### A table of minimum optical phonon frequency and elastic constant C44 for crystals that contain nitrogen

The table below lists the minimum optical phonon frequency and elastic constant C44 of 8 crystals that contain nitrogen, all calculated with PET-OMAD-S in UPET 0.3.1.

| crystal | structure | min. optical phonon at Γ (cm⁻¹) | C44 (GPa) |
|---|---|---|---|
| Mg2Ge2N3Cl3 | R3 | 83.7 | 13.1 |
| NaYZnN2 | I4mm | 120.8 | 22.1 |
| YSc4N5 | I4/mmm | 135.2 | 149.8 |
| Ti3V2N5 | R-3m | 133.5 | 194.2 |
| TlCN2 | P6_3/mmc | 27.9 | 12.6 |
| Al2GaAsN2 | I-4m2 | 127.8 | 82.3 |
| Nb4CN3 | R-3m | 108.3 | 184.8 |
| Ta2WN3 | P-62m | 149.9 | 189.2 |

The highest minimum optical phonon frequency belongs to Ta2WN3 (149.9 cm⁻¹) and the lowest to TlCN2 (27.9 cm⁻¹). Crystals with a higher elastic constant C44 mostly have a higher minimum optical phonon frequency as well. With an elastic constant C44 of 184.8 GPa, Nb4CN3 outranks Al2GaAsN2 at 82.3 GPa. Its minimum optical phonon frequency, however, comes out lower: 108.3 cm⁻¹ for Nb4CN3 against 127.8 cm⁻¹ for Al2GaAsN2.